So what's in the table: 12 crystals that contain oxygen, with effective electron mass, transverse speed of sound, bulk modulus and volume per atom for each, worked out using r2SCAN in VASP 6.6.1.

| crystal | structure | electron mass (mₑ) | transverse speed of sound (km/s) | bulk modulus (GPa) | volume per atom (Å³) |
|---|---|---|---|---|---|
| CaSiO3 | cubic perovskite | 0.384 | 6.36 | 244 | 9.137 |
| NbGaO4 | P2/c | 1.076 | 3.76 | 216 | 10.640 |
| LaAlO3 | cubic perovskite | 0.544 | 4.63 | 213 | 10.825 |
| ZrHfO4 | I4_1/a | 0.897 | 2.87 | 197 | 11.125 |
| ZrSiGeSnO8 | I-4m2 | 0.431 | 4.17 | 209 | 11.270 |
| Nb2GaInO8 | P2 | 1.388 | 3.41 | 198 | 11.389 |
| KNbO3 | R3m | 0.781 | 3.19 | 126 | 13.011 |
| HfPbO3 | cubic perovskite | 0.285 | 3.06 | 186 | 13.885 |
| ScSbO3 | R3m | 0.608 | 2.76 | 88 | 14.857 |
| KTaO3 | R-3 | 2.846 | 2.52 | 84 | 15.283 |
| KClO3 | R3m | 1.054 | 2.22 | 21 | 15.912 |
| TiO2 | P6_222 | 1.209 | 2.28 | 83 | 19.791 |

Roughly speaking, crystals with a higher bulk modulus tend to have a higher transverse speed of sound too. One exception is ZrHfO4 against KNbO3: ZrHfO4 has the higher bulk modulus (197 GPa versus 126 GPa), but its transverse speed of sound is lower, 2.87 km/s versus 3.19 km/s. The highest transverse speed of sound in the table belongs to CaSiO3, at 6.36 km/s, and the lowest to KClO3, at 2.22 km/s.